# Crystals that contain silicon: longitudinal speed of sound, Poisson's ratio, Young's modulus and maximum zone-centre phonon frequency without LO shift

The table below lists longitudinal speed of sound, Poisson's ratio, Young's modulus and maximum zone-centre phonon frequency without LO shift for 15 crystals that contain silicon. All values were calculated with PBEsol in the unnamed plane-wave code.

| crystal | structure | longitudinal speed of sound (km/s) | Poisson's ratio | Young's modulus (GPa) | max. phonon at Γ, no LO shift (cm⁻¹) |
|---|---|---|---|---|---|
| TiSiO4 | F-43m | 9.0 | 0.3963 | 72 | 1068.5 |
| TaNi2Si2 | I4/mmm | 5.9 | 0.3296 | 223 | 562.5 |
| NbSiC2 | R3m | 7.9 | 0.3266 | 209 | 699.0 |
| NbNi2Si2 | I4/mmm | 6.8 | 0.3170 | 230 | 551.7 |
| VSiC2 | R3m | 9.2 | 0.3061 | 247 | 770.3 |
| TiTaMo2Si4 | Pmm2 | 6.4 | 0.2916 | 236 | 421.2 |
| NbSi3C4 | P3m1 | 9.1 | 0.2909 | 265 | 835.1 |
| SiGe2Pb3 | P3m1 | 3.2 | 0.2869 | 55 | 284.8 |
| Si3Ge2SnN8 | Cc | 8.2 | 0.2834 | 239 | 1003.9 |
| Ti6SiGe2 | P-62m | 6.9 | 0.2598 | 208 | 470.2 |
| Ti3NbSi4 | Pmm2 | 7.5 | 0.2598 | 223 | 422.3 |
| Ti3TaSi4 | Pmm2 | 6.8 | 0.2554 | 233 | 421.9 |
| SiGe2Sn3 | P3m1 | 4.4 | 0.2493 | 84 | 331.5 |
| Si2Ge3C | P3m1 | 6.2 | 0.2419 | 143 | 639.2 |
| MoSi3C4 | P3m1 | 9.8 | 0.2385 | 353 | 831.2 |

The trend is positive. Crystals whose maximum zone-centre phonon frequency without LO shift is higher usually show a higher longitudinal speed of sound. Si2Ge3C and Ti3NbSi4 go against this. Si2Ge3C has the higher maximum zone-centre phonon frequency without LO shift (639.2 cm⁻¹ against 422.3 cm⁻¹), yet its longitudinal speed of sound is lower: 6.2 km/s against 7.5 km/s. The same kind of exception occurs for TaNi2Si2 and Ti3TaSi4. TaNi2Si2 has the higher maximum zone-centre phonon frequency without LO shift, 562.5 cm⁻¹ compared with 421.9 cm⁻¹. Its longitudinal speed of sound, however, is lower, 5.9 km/s compared with 6.8 km/s. TiSiO4 has the highest maximum zone-centre phonon frequency without LO shift in the table, at 1068.5 cm⁻¹. SiGe2Pb3 has the lowest, at 284.8 cm⁻¹.